# Work function and density of states near the Fermi level across a set of films with (100) faces

The table below gives the work function and density of states near the Fermi level of 18 films with (100) faces, calculated with PBE in GPAW 26.7.0.

| crystal | crystal structure | film | work function (eV) | DOS within 0.2 eV of the Fermi level (states/eV per atom) |
|---|---|---|---|---|
| Pd3Pt2(100) | – | 8 Å, Pd at the surface | 5.162 | 2.024 |
| YScPb(100) | I4/mmm | 4.5 Å | 3.319 | 1.723 |
| Ni5Pt(100) | Cmmm | 5.4 Å | 4.991 | 1.660 |
| Ni3Cu(100) | I4/mmm | 3.5 Å | 4.902 | 1.556 |
| PtMo(100) | Pmma | 4.5 Å | 4.990 | 1.280 |
| TiW(100) | P2_1/m | 10.9 Å | 3.566 | 1.278 |
| Ti2CoNiSi2(100) | Pmn2_1 | 7.3 Å | 4.453 | 1.087 |
| SrNi2As2(100) | I4/mmm | 6.2 Å | 3.776 | 0.788 |
| Mo2SiGe(100) | – | 10 Å, Mo at the surface | 4.255 | 0.788 |
| CaAg(100) | Cmcm | 6.2 Å | 3.270 | 0.680 |
| TiAgPd2(100) | Pmmn | 4.6 Å | 4.756 | 0.647 |
| CuIr3Si2(100) | – | 8 Å, Cu at the surface | 4.863 | 0.640 |
| CuSe2(100) | Pnnm | 10.1 Å | 5.007 | 0.617 |
| PtGe(100) | Pnma | 5.8 Å | 4.859 | 0.572 |
| Al2SnSb3(100) | – | 9 Å, Al at the surface | 4.428 | 0.560 |
| PtGe2(100) | – | 12 Å, Ge at the surface | 4.725 | 0.501 |
| Zn2Al5(100) | C2/m | 4.7 Å | 4.096 | 0.427 |
| ZnCu2(100) | C2/m | 11.8 Å | 4.269 | 0.311 |

The highest density of states near the Fermi level in the table belongs to Pd3Pt2(100), at 2.024 states/eV per atom, and the lowest to ZnCu2(100), at 0.311 states/eV per atom. In this table there is no clear relation between work function and density of states near the Fermi level.